**Net spin moment per atom and formation energy computed for crystals of three elements**

Calculated net spin moment per atom and formation energy of 17 crystals of three elements (PBE, VASP).

```
crystal              net moment per atom (μB)  formation energy (eV/atom)
LaCoP (P2_13)                            0.00                       -1.01
Nb3Mn8Si (P3m1)                          0.14                       -0.15
Mg6Ni16Si7 (Fm-3m)                       0.00                       -0.55
YMnGa3 (P4/mmm)                          0.15                       -0.40
CoMoP (Pnma)                             0.00                       -0.63
Fe3Re2C (P4_12_12)                       0.00                        0.21
ZrTl6Co6 (Immm)                          0.00                        0.39
Co3Ni4Ag (P2/m)                          0.95                        0.18
TiNbO4 (P-42_1m)                         0.09                       -2.81
ZnNiO2 (R-3m)                            0.50                       -0.94
Ta2GaFe3 (P6_3/mmc)                      0.75                       -0.27
CoNiCu2 (P4mm)                           0.53                        0.05
V9CoB6 (I4/m)                            0.07                       -0.63
YGa6Fe6 (Immm)                           0.84                       -0.32
Tl2Fe2As (Fmm2)                          0.00                        0.37
La2CoNi2 (Cmce)                          0.00                       -0.24
Fe2Co3Ni (P3m1)                          1.77                        0.04
```

For the 5 crystals that contain iron, the net spin moment per atom averages 0.67 μB. The remaining crystals average 0.20 μB. No clear link between formation energy and net spin moment per atom appears in these data.